Point defects in crystals that contain gallium compared by maximum atomic spin moment and gap between filled and empty levels

Using CP2K with LDA, maximum atomic spin moment and gap between filled and empty levels were calculated for 7 point defects in crystals that contain gallium. The table gives the results. The crystal structures were relaxed beforehand with PBEsol.

```json
[
  {"crystal": "Al3GaO6", "crystal structure": "Cm", "defect": "middle pair of N dopants, cell of 30 atoms", "max. spin moment of an atom (μB)": 0.9, "gap between filled and empty levels (eV)": 0.78},
  {"crystal": "Ga2InN3", "crystal structure": "I-4m2", "defect": "Ga vacancy, +2% biaxial strain in the (001) plane, cell of 29 atoms", "max. spin moment of an atom (μB)": 0.7, "gap between filled and empty levels (eV)": 0.11},
  {"crystal": "AlGaS3", "crystal structure": "R3c", "defect": "S-on-Al antisite, cell of 40 atoms", "max. spin moment of an atom (μB)": 0.3, "gap between filled and empty levels (eV)": 0.09},
  {"crystal": "GaInN2", "crystal structure": "P-4m2", "defect": "Ga vacancy, −0.5% biaxial strain in the (001) plane, cell of 31 atoms", "max. spin moment of an atom (μB)": 0.6, "gap between filled and empty levels (eV)": 0.03},
  {"crystal": "AlGa4InAs6", "crystal structure": "P3m1", "defect": "Al-on-As antisite (site 3 of 6), cell of 36 atoms", "max. spin moment of an atom (μB)": 0.0, "gap between filled and empty levels (eV)": 0.00},
  {"crystal": "GaInCu2O4", "crystal structure": "P-3m1", "defect": "Ga vacancy, cell of 31 atoms", "max. spin moment of an atom (μB)": 0.3, "gap between filled and empty levels (eV)": 0.00},
  {"crystal": "Ga2TeS2", "crystal structure": "I4_1md", "defect": "Sn-doped, cell of 30 atoms", "max. spin moment of an atom (μB)": 0.4, "gap between filled and empty levels (eV)": 0.00}
]
```

In general, gap between filled and empty levels and maximum atomic spin moment go up together here, with a few departures. Compare the S-on-Al antisite in AlGaS3 with Sn-doped Ga2TeS2. The gap between filled and empty levels of the S-on-Al antisite in AlGaS3 is 0.09 eV, that of Sn-doped Ga2TeS2 0.00 eV, and yet the maximum atomic spin moment of the S-on-Al antisite in AlGaS3 (0.3 μB) is smaller than that of Sn-doped Ga2TeS2 (0.4 μB). Mean gap between filled and empty levels: 0.04 eV for the 4 crystals that contain indium, 0.29 eV for all others.